For this table I ran GPAW 26.7.0 with PBEsol on 13 crystals that contain oxygen and took their minimum direct gap and shear modulus from the output. Unlike the other columns, the mean atomic mass needs no calculation. The formula determines it.

| crystal | structure | minimum direct gap (eV) | mean atomic mass (u) | shear modulus (GPa) |
|---|---|---|---|---|
| Ba4Sb2O | I4/mmm | 0.5 | 115.55 | 22 |
| Mg2GeO4 | P-3m1 | 3.3 | 26.46 | 63 |
| ScAlO3 | C2/m | 4.4 | 23.99 | 77 |
| Ba2TaAlO6 | Fm-3m | 3.6 | 57.86 | 106 |
| Mg4CdO5 | Immm | 2.8 | 28.96 | 96 |
| LuTaO4 | I-4m2 | 2.9 | 69.99 | 33 |
| ScTaSi2O8 | I-4m2 | 3.9 | 34.17 | 109 |
| Mg4SiSnO8 | F-43m | 3.2 | 26.57 | 81 |
| PbAs2O6 | P-31m | 2.6 | 50.34 | 58 |
| HfO2 | Pa-3 | 4.4 | 70.16 | 105 |
| RbKSn2O3 | R-3m | 0.9 | 58.57 | 22 |
| Zr2HfPb3O9 | P3m1 | 3.0 | 75.10 | 58 |
| ZrHfTeO3 | Pmm2 | 1.4 | 74.22 | 28 |

Where the shear modulus is higher, the minimum direct gap is mostly larger as well. An exception I noticed is Mg4CdO5: its shear modulus of 96 GPa is above the 63 GPa of Mg2GeO4, but its minimum direct gap, 2.8 eV, is smaller than the 3.3 eV I get for Mg2GeO4.